Listed: electron affinity and ionisation energy of 7 films with (100) faces that contain nitrogen. All values were calculated with PBEsol in Quantum ESPRESSO.

```
crystal	crystal structure	film	electron affinity (eV)	ionisation energy (eV)
AlIn2N3(100)	Cmc2_1	15.3 Å	4.5	5.305
La2BiN(100)	P4/nmm	4.8 Å	2.4	3.064
Sc3Ga2N5(100)	C2/m	18.0 Å	3.5	4.377
Sc2Al2InN5(100)	C2/m	17.6 Å	3.5	3.984
La4H3N3(100)	P2/m	12.0 Å	2.6	3.967
Ga5Sb3AsN(100)	–	8 Å, N at the surface	4.0	4.730
Sc3In2N5(100)	–	9 Å, Sc at the surface	3.6	3.704
```

The ionisation energy and the electron affinity tend to increase together. Against the tendency, the electron affinity of Sc3Ga2N5(100) is smaller than that of Sc3In2N5(100) (3.5 eV against 3.6 eV), although Sc3Ga2N5(100) has the higher ionisation energy (4.377 eV against 3.704 eV). Similar ionisation energy, different electron affinity: Sc2Al2InN5(100) has 3.984 eV and 3.5 eV, La4H3N3(100) has 3.967 eV and 2.6 eV. Of all entries, the electron affinity is largest for AlIn2N3(100), at 4.5 eV, and smallest for La2BiN(100), at 2.4 eV. A mean electron affinity of 3.9 eV is found for the 3 crystals that contain indium, against 3.1 eV for the rest.